Calculated electron affinity, minimum direct gap and ionisation energy of films that contain boron

Here 18 films that contain boron are set out with their electron affinity, minimum direct gap and ionisation energy. None of these figures is measured: each was computed with HSE06@PBE in GPAW. The crystal structures had been relaxed beforehand with PBEsol.

```
crystal            crystal structure                     film  electron affinity (eV)  minimum direct gap (eV)  ionisation energy (eV)
Ca3BN3(110)                   P4/mmm                    7.5 Å                   1.780                      1.8                    3.59
B10Sb2P3N5(11-20)                  –   7 Å, Sb at the surface                   3.571                      1.6                    4.80
InB3P4C8(110)                      –  11 Å, In at the surface                   4.208                      1.4                    4.91
AlBP2(11-20)                    P3m1                   13.9 Å                   3.797                      1.5                    4.97
B2SbAs(11-20)                    R3m                    8.9 Å                   4.188                      1.2                    5.14
BPC2(110)                     P222_1                   11.4 Å                   4.413                      0.8                    5.20
B10As2P3N5(11-20)                  –   7 Å, As at the surface                   4.108                      1.8                    5.23
Al2BAs3(11-20)                  P3m1                    7.6 Å                   4.080                      1.6                    5.55
GaBP2(11-20)                    P3m1                    7.0 Å                   3.883                      1.9                    5.57
AlB3PN3(010)                      Cm                    7.0 Å                   3.701                      2.1                    5.83
Al2B3P5(010)                      Cm                    6.8 Å                   4.398                      1.6                    5.89
AlBN2(11-20)                    P3m1                   10.0 Å                   2.091                      3.9                    5.89
BP(110)                  zinc blende                    9.6 Å                   4.794                      2.3                    6.01
Al2B3N5(100)                      C2                    9.4 Å                   1.568                      5.0                    6.52
Ga4BN5(10-10)                      –   14 Å, B at the surface                   3.516                      3.2                    6.71
B4PN3(010)                        Cm                    4.1 Å                   4.056                      2.9                    6.81
BN(10-10)                   wurtzite                   13.2 Å                   1.995                      6.2                    7.30
BAsO4(100)                       I-4                    9.0 Å                   4.797                      5.0                    9.80
```

The largest minimum direct gap in the table belongs to BN(10-10), at 6.2 eV, and the smallest to BPC2(110), at 0.8 eV. As a general tendency, where the ionisation energy is higher, the minimum direct gap is larger too.

Compare BPC2(110) with Ca3BN3(110): BPC2(110) has the higher ionisation energy, 5.20 eV as against 3.59 eV, and yet its minimum direct gap (0.8 eV) is smaller than that of Ca3BN3(110) (1.8 eV). A further case runs against the trend. For B2SbAs(11-20) the ionisation energy is 5.14 eV and for B10Sb2P3N5(11-20) it is 4.80 eV, so B2SbAs(11-20) has the higher ionisation energy. Even so, the minimum direct gap of B2SbAs(11-20), 1.2 eV, is smaller than the 1.6 eV of B10Sb2P3N5(11-20).